# Calculated Young's modulus, lattice parameter a and elastic constant C44 for crystals of space group Im-3m that contain tungsten

This table covers 10 crystals of space group Im-3m that contain tungsten. It gives their Young's modulus, lattice parameter a and elastic constant C44, calculated with EAM. The program was LAMMPS.

```
crystal  Young's modulus (GPa)   a (Å)  C44 (GPa)
Au7W                        71  6.5154      61.49
Ag5W3                      192  6.4403     110.66
Ta7W                       199  6.5627      91.96
Ti5W3                      208  6.4591     111.47
TaAg4W3                    215  6.4518     123.69
Fe7W                       243  5.7832     130.23
Ta5W3                      243  6.4854     110.58
Fe5W3                      277  5.9235     137.58
CoW7                       357  6.2905     149.11
TaW7                       371  6.3567     150.00
```

In most cases a higher Young's modulus goes with a higher elastic constant C44. This is a tendency, not a law. Not every pair fits. For Ta5W3 the Young's modulus is 243 GPa and the elastic constant C44 is 110.58 GPa. For Ti5W3 they are 208 GPa and 111.47 GPa. The elastic constant C44 of Ta5W3 is lower, although its Young's modulus is higher. TaW7 has the highest Young's modulus in the table, 371 GPa. Au7W has the lowest Young's modulus, 71 GPa.